Calculated surface energy and mean nearest-neighbour distance of films with (0001) faces

Calculations with rigid-ion Morse in LAMMPS 22 Jul 2025 provided the surface energy and mean nearest-neighbour distance of the 12 films with (0001) faces in the table.

| crystal | crystal structure | film | surface energy (J/m²) | mean nearest-neighbour distance (Å) |
|---|---|---|---|---|
| SiO2(0001) | P3_221 | 9.1 Å | 2.58 | 1.546 |
| Al2O3(0001) | R-3c | 6.6 Å | 2.66 | 1.742 |
| TiNiO3(0001) | R-3 | 4.6 Å | 2.41 | 1.779 |
| MgGeO3(0001) | R-3 | 13.8 Å | 1.22 | 1.881 |
| MgTiO3(0001) | R-3 | 18.7 Å | 2.23 | 1.887 |
| TiZnO3(0001) | R-3 | 9.2 Å | 0.98 | 1.925 |
| Ti3Zn2O8(0001) | R-3m | 14.1 Å | 0.69 | 1.948 |
| ZnSnO3(0001) | R-3 | 19.1 Å | 0.87 | 2.001 |
| MgSnO3(0001) | R-3 | 9.4 Å | 0.99 | 2.004 |
| MgO(0001) | P6_3/mmc | 10.6 Å | 0.88 | 2.025 |
| CaSnO3(0001) | R-3 | 10.2 Å | 1.00 | 2.084 |
| Gd2O3(0001) | P-3m1 | 6.0 Å | 0.55 | 2.319 |

Among the listed crystals, the mean nearest-neighbour distance is largest for Gd2O3(0001) (2.319 Å) and smallest for SiO2(0001) (1.546 Å). A higher surface energy is mostly accompanied by a smaller mean nearest-neighbour distance in this table. Although the surface energy of CaSnO3(0001) (1.00 J/m²) is higher than that of Ti3Zn2O8(0001) (0.69 J/m²), the mean nearest-neighbour distance of CaSnO3(0001) (2.084 Å) is larger than that of Ti3Zn2O8(0001) (1.948 Å).